This table holds calculated density and mean nearest-neighbour distance for 10 crystals that contain carbon. The calculations used PBEsol and were run in VASP 6.6.1. Unlike the other columns, the mean atomic mass follows directly from the formula.

| crystal | structure | mean atomic mass (u) | density (g/cm³) | mean nearest-neighbour distance (Å) |
|---|---|---|---|---|
| MoSi2C3 | P3m1 | 31.36 | 4.704 | 1.9135 |
| CoSiC | half-Heusler | 33.01 | 5.390 | 2.1478 |
| Ti8CN3 | C222 | 36.41 | 4.832 | 2.0437 |
| Ti8CN3 | P2/m | 36.41 | 4.942 | 2.0633 |
| Si5Ge2C | Pm | 37.21 | 3.468 | 2.1469 |
| Cr2C | I4/mcm | 38.67 | 7.363 | 2.1089 |
| Ta2Si3C5 | I-4m2 | 50.62 | 7.089 | 1.9441 |
| Nb2CO | Imm2 | 53.46 | 8.042 | 2.2284 |
| ZrHf3C2N2 | I4/mmm | 84.84 | 11.851 | 2.2736 |
| Hf5TaC4 | P-3m1 | 112.14 | 12.844 | 2.2141 |

ZrHf3C2N2 and MoSi2C3 mark the two ends of the mean nearest-neighbour distance range. The value is 2.2736 Å for ZrHf3C2N2 and 1.9135 Å for MoSi2C3. A larger mean nearest-neighbour distance tends to go with a higher density. This is a tendency, not a strict rule. The tendency does not hold for Si5Ge2C and Ta2Si3C5. Here Si5Ge2C has the larger mean nearest-neighbour distance, 2.1469 Å against 1.9441 Å, but a lower density, 3.468 g/cm³ against 7.089 g/cm³. Nb2CO and Hf5TaC4 have nearly the same mean nearest-neighbour distance, 2.2284 Å and 2.2141 Å. Their densities differ clearly: 8.042 g/cm³ against 12.844 g/cm³.